Computed density, volume per atom and band gap for a set of crystals of 5 elements

What follows is a table of 13 crystals of 5 elements together with their density, volume per atom and band gap, each value calculated with PBE in GPAW.

```json
[
  {"crystal": "YScAlInO6", "structure": "R3", "density (g/cm³)": 5.1, "volume per atom (Å³)": 12.04, "band gap (eV)": 3.75},
  {"crystal": "Ba2SrHf2TiO9", "structure": "Cmmm", "density (g/cm³)": 7.2, "volume per atom (Å³)": 14.11, "band gap (eV)": 2.51},
  {"crystal": "BaSr2HfTi2O9", "structure": "P-3m1", "density (g/cm³)": 6.1, "volume per atom (Å³)": 13.18, "band gap (eV)": 2.19},
  {"crystal": "Ba3Na2SrLi2H12", "structure": "P-4m2", "density (g/cm³)": 3.5, "volume per atom (Å³)": 13.61, "band gap (eV)": 1.87},
  {"crystal": "Hf3Si2Ge2SnO16", "structure": "Pmm2", "density (g/cm³)": 7.1, "volume per atom (Å³)": 10.86, "band gap (eV)": 1.62},
  {"crystal": "NaLiNbVS6", "structure": "R3", "density (g/cm³)": 2.6, "volume per atom (Å³)": 23.20, "band gap (eV)": 0.71},
  {"crystal": "Ga4Au4TeSe6S", "structure": "Amm2", "density (g/cm³)": 4.6, "volume per atom (Å³)": 38.14, "band gap (eV)": 0.63},
  {"crystal": "ZnCd3Te2SeS", "structure": "Cm", "density (g/cm³)": 5.3, "volume per atom (Å³)": 29.95, "band gap (eV)": 0.50},
  {"crystal": "Mg2Sc2GaInC4", "structure": "I-42m", "density (g/cm³)": 3.9, "volume per atom (Å³)": 15.67, "band gap (eV)": 0.34},
  {"crystal": "Cd2Hg2TeSeS2", "structure": "Pm", "density (g/cm³)": 6.3, "volume per atom (Å³)": 29.70, "band gap (eV)": 0.00},
  {"crystal": "In2CuAgSe2S2", "structure": "P-4", "density (g/cm³)": 5.1, "volume per atom (Å³)": 25.21, "band gap (eV)": 0.00},
  {"crystal": "CdHg3Te2SeS", "structure": "Cm", "density (g/cm³)": 6.9, "volume per atom (Å³)": 32.43, "band gap (eV)": 0.00},
  {"crystal": "Na3Sc3Ag6AsP5", "structure": "P3", "density (g/cm³)": 5.3, "volume per atom (Å³)": 18.70, "band gap (eV)": 0.00}
]
```

Across the table, crystals with a larger volume per atom mostly have a smaller band gap, although the link is not strict. One exception is Ga4Au4TeSe6S compared with Na3Sc3Ag6AsP5. Although the volume per atom of Ga4Au4TeSe6S is larger, at 38.14 Å³ against 18.70 Å³, its band gap of 0.63 eV is larger than the 0.00 eV of Na3Sc3Ag6AsP5. PBE usually gives volumes slightly larger than measured, and so densities slightly too low.